Change in volume per atom, distance to the site's neighbours and maximum gap near the Fermi level, calculated for boron-doped crystals

The table gives change in volume per atom, distance to the site's neighbours and maximum gap near the Fermi level for 8 boron-doped crystals, calculated with GFN1-xTB in tblite.

```
crystal  crystal structure                                                               defect  change in volume (%)  mean distance to neighbours (Å)  max. gap near the Fermi level (eV)
GeC                 P6_3mc                                            B-doped, cell of 36 atoms                  -3.0                             1.75                                3.00
C                  diamond                                            B-doped, cell of 32 atoms                   0.9                             1.59                                5.91
SiC                   Imm2  B-doped, +2.25% biaxial strain in the (110) plane, cell of 32 atoms                   0.7                             2.00                                1.56
SiGe5C6               P31m                                            B-doped, cell of 36 atoms                   1.1                             2.05                                3.18
Si4GeC5                 Cm                                            B-doped, cell of 30 atoms                   1.4                             2.01                                1.75
SiGe5                 Imm2     B-doped, +1% biaxial strain in the (001) plane, cell of 30 atoms                  -2.4                             2.17                                0.21
SiGe           zinc blende                                            B-doped, cell of 32 atoms                  -2.5                             2.22                                0.30
Si5SnC6                 Cm                                            B-doped, cell of 36 atoms                  -2.3                             1.78                                2.48
```

Of all entries, B-doped C has the largest maximum gap near the Fermi level (5.91 eV) and B-doped SiGe5 the smallest (0.21 eV). Where the distance to the site's neighbours is larger, the maximum gap near the Fermi level is mostly smaller. An exception is B-doped SiGe5C6. Its distance to the site's neighbours, 2.05 Å, is larger than that of B-doped SiC, 2.00 Å, but its maximum gap near the Fermi level, 3.18 eV, is larger than the 1.56 eV of B-doped SiC. For the 5 crystals that contain germanium, the maximum gap near the Fermi level averages 1.69 eV. The remaining crystals average 3.32 eV.